### Crystals of three elements, calculated density of states near the Fermi level and Fermi velocity

8 crystals of three elements. Columns: density of states near the Fermi level and Fermi velocity. Values calculated with PBE, run in VASP 6.6.1. Relaxation was done separately, with LDA. Mean atomic mass: taken from the formula, not computed.

\begin{tabular}{lrrrr}
\hline
crystal & structure & DOS within 0.2 eV of the Fermi level (states/eV per atom) & mean Fermi velocity (×10⁵ m/s) & mean atomic mass (u) \\
\hline
HfWN2 & P-6m2 & 0.17 & 2.8 & 97.6 \\
NbAlRu2 & P4/mmm & 0.29 & 4.6 & 80.5 \\
TiWC2 & R-3m & 0.30 & 6.2 & 63.9 \\
TaNbC2 & R-3m & 0.32 & 7.7 & 74.5 \\
TaWC2 & R-3m & 0.37 & 7.6 & 97.2 \\
TaVC2 & R-3m & 0.39 & 5.1 & 64.0 \\
Cu2SeO & C2 & 0.42 & 4.8 & 55.5 \\
MnFeCo & P3m1 & 1.38 & 2.9 & 56.6 \\
\hline
\end{tabular}

In this set, density of states near the Fermi level does not follow Fermi velocity in any clear way. TaNbC2 has the highest Fermi velocity in the table, 7.7 ×10⁵ m/s. HfWN2 has the lowest, 2.8 ×10⁵ m/s. Averaged over the 4 crystals that contain carbon, the Fermi velocity is 6.7 ×10⁵ m/s. Over the rest it is 3.8 ×10⁵ m/s.